## Table of defect formation energy and gap between filled and empty levels for point defects in crystals that contain oxygen

The table covers 8 point defects in crystals that contain oxygen. Their defect formation energy and gap between filled and empty levels were obtained from calculations with r2SCAN in GPAW 26.7.0.

```
crystal,crystal structure,defect,defect formation energy (eV),gap between filled and empty levels (eV)
GeSnO4,Cmmm,"Ge vacancy, cell of 23 atoms",12.313,0.00
SiGeO4,P-42_1m,"Ge vacancy, cell of 23 atoms",11.711,0.00
Mg5ZnO6,C2/m,"Mg vacancy (site 3 of 3), cell of 23 atoms",8.842,0.00
ZrSiO4,I4_1/a,"O vacancy, cell of 23 atoms",6.095,2.52
Sc2TaNbO8,P2,"Nb interstitial, cell of 25 atoms",3.763,0.13
SiO2,rutile,"O vacancy, cell of 23 atoms",2.589,4.27
MgZnSnO4,Imma,"Zn-on-Mg antisite, cell of 28 atoms",2.564,2.00
Y2TaNbO8,C2,"O interstitial, cell of 25 atoms",1.539,3.78
```

Defect formation energy and gap between filled and empty levels mostly move in opposite directions in this set. Compare the O vacancy in ZrSiO4 and the Nb interstitial in Sc2TaNbO8: defect formation energy 6.095 eV and 3.763 eV, gap between filled and empty levels 2.52 eV and 0.13 eV. Despite the higher defect formation energy, the O vacancy in ZrSiO4 has the larger gap between filled and empty levels.

A similar defect formation energy does not imply a similar gap between filled and empty levels: the O vacancy in SiO2 has 2.589 eV and 4.27 eV, the Zn-on-Mg antisite in MgZnSnO4 has 2.564 eV and 2.00 eV. The defect formation energy ranges from 1.539 eV for the O interstitial in Y2TaNbO8 to 12.313 eV for the Ge vacancy in GeSnO4.